Volume per atom and density across crystals of two elements

Calculated volume per atom and density for 11 crystals of two elements. Method: SevenNet-l3i5. Code: SevenNet. Mean atomic mass is not a calculated result. It follows from the formula.

```
crystal             mean atomic mass (u)  volume per atom (Å³)  density (g/cm³)
RhPb2 (I4/mcm)                    172.44                  23.0             12.4
RuRe (P-3m1)                      143.64                  14.4             16.6
LiW (Pmma)                         95.39                  15.2             10.4
Mg2Bi (I4/mmm)                     85.86                  25.7              5.5
NaI (rock salt)                    74.95                  34.9              3.6
ZrV2 (cubic Laves)                 64.37                  16.6              6.4
FeCo7 (P-6m2)                      58.55                  10.8              9.0
WO3 (P4/ncc)                       57.96                  14.4              6.7
SrO (rock salt)                    51.81                  17.6              4.9
Ge3N4 (P31c)                       39.13                  12.8              5.1
SiO2 (P2_13)                       20.03                  15.8              2.1
```

For density, RuRe is at the top with 16.6 g/cm³ and SiO2 at the bottom with 2.1 g/cm³. Most crystals here follow one pattern. The higher the density, the higher the mean atomic mass. A few break it. FeCo7 and Mg2Bi go against this. Density: 9.0 g/cm³ for FeCo7, 5.5 g/cm³ for Mg2Bi. Mean atomic mass: 58.55 u for FeCo7, 85.86 u for Mg2Bi. So FeCo7 has the higher density but the lower mean atomic mass. Volume per atom: 25.7 Å³ for Mg2Bi, 10.8 Å³ for FeCo7. Density is mean atomic mass over volume per atom. So Mg2Bi is less dense than FeCo7, although its atoms are heavier. Same for WO3 and NaI. WO3 has the higher density, 6.7 g/cm³ against 3.6 g/cm³. Its mean atomic mass of 57.96 u is still lower than the 74.95 u of NaI. The atoms of NaI take up more room than those of WO3: 34.9 Å³ against 14.4 Å³ per atom. That is why NaI is less dense even with heavier atoms. Density is mean atomic mass over volume per atom.